Using FLEUR with WC, we calculated the Fermi velocity and density of states near the Fermi level of 13 crystals that contain gallium. The table summarises these values. We take the crystal structures as relaxed earlier with r2SCAN. We should keep in mind that the mean atomic mass comes from the formula alone, not from the calculations.

| crystal | structure | mean atomic mass (u) | mean Fermi velocity (×10⁵ m/s) | DOS within 0.2 eV of the Fermi level (states/eV per atom) |
|---|---|---|---|---|
| GaTe | rock salt | 98.7 | 11.5 | 0.4 |
| Ga2Cu | P4/mmm | 67.7 | 11.2 | 0.3 |
| GaHgSe2 | R-3m | 107.1 | 10.9 | 0.2 |
| Ga2Cu | CdI2 type | 67.7 | 10.8 | 0.3 |
| Li2GaAu | F-43m | 70.1 | 10.3 | 0.3 |
| GaInSe2 | P4/mmm | 85.6 | 7.8 | 0.4 |
| GaInTe2 | P4/mmm | 109.9 | 7.7 | 0.5 |
| GaGe | zinc blende | 71.2 | 7.7 | 0.6 |
| GaIr | R-3m | 131.0 | 6.3 | 0.6 |
| Ga2CuIr | P4/mmm | 98.8 | 4.5 | 0.4 |
| GaFe2Pt | F-43m | 94.1 | 4.2 | 0.5 |
| GaRu3 | I4/mmm | 93.2 | 3.5 | 1.2 |
| GaCo | CsCl type | 64.3 | 2.6 | 0.7 |

The Fermi velocity ranges from 2.6 ×10⁵ m/s for GaCo up to 11.5 ×10⁵ m/s for GaTe. Crystals with a higher density of states near the Fermi level mostly have a lower Fermi velocity, although this is a tendency rather than a strict rule. Compare GaTe with Ga2Cu (CdI2 type). Although the density of states near the Fermi level of GaTe (0.4 states/eV per atom) is higher than that of Ga2Cu (CdI2 type) (0.3 states/eV per atom), the Fermi velocity of GaTe (11.5 ×10⁵ m/s) is higher than that of Ga2Cu (CdI2 type) (10.8 ×10⁵ m/s).